For 7 crystals of space group Cm that contain antimony, the table lists mean nearest-neighbour distance, formation energy and density as calculated at the SevenNet-0 level in SevenNet 0.13.0. The mean atomic mass is not a calculated result but follows directly from the formula.

```
crystal       mean nearest-neighbour distance (Å)  mean atomic mass (u)  formation energy (eV/atom)  density (g/cm³)
Ga3SbAs2                                     2.52                    80                     -0.2646            5.189
AlIn3Sb2P2                                   2.58                    85                     -0.1793            4.761
AlGa5Sb6                                     2.69                    92                     -0.1486            5.083
Ni3Sn3Sb                                     2.62                    93                     -0.2538            8.461
Sn2Sb2Se5                                    2.78                    97                     -0.3230            5.429
Ge2Sb2Te3Se2                                 2.72                   103                     -0.1471            5.509
GeSnSb4Te8                                   2.87                   121                     -0.0930            5.667
```

I see a general tendency for mean nearest-neighbour distance and mean atomic mass to increase together. The tendency does not hold for AlGa5Sb6 and Ni3Sn3Sb. Although AlGa5Sb6 has the larger mean nearest-neighbour distance, 2.69 Å compared with 2.62 Å, its mean atomic mass of 92 u is lower than the 93 u of Ni3Sn3Sb. The mean nearest-neighbour distance ranges from 2.52 Å for Ga3SbAs2 to 2.87 Å for GeSnSb4Te8.